The table lists the band gaps of 7 crystals of three elements, calculated with HSE06@PBE in GPAW 26.7.0. The geometries used here had been relaxed with r2SCAN. The column of mean atomic mass follows from composition alone.

| crystal | mean atomic mass (u) | band gap (eV) |
|---|---|---|
| SiGe3O8 (P2/m) | 31.2 | 4.243 |
| LiTaO3 (Pnma) | 47.2 | 4.557 |
| Si2PbC3 (P6_3mc) | 49.9 | 1.273 |
| AlBiO3 (cubic perovskite) | 56.8 | 3.022 |
| SrMg2As2 (P-3m1) | 57.2 | 2.002 |
| LuTa3O9 (P2_1/m) | 66.3 | 5.324 |
| K2PtBr4 (P4/mmm) | 84.7 | 2.741 |

The largest band gap in the table belongs to LuTa3O9, at 5.324 eV. The smallest band gap belongs to Si2PbC3, at 1.273 eV. Sorting by the mean atomic mass does not bring the band gap into any recognizable order. Averaged over the 4 crystals that contain oxygen, the band gap is 4.287 eV, against 2.005 eV for the rest.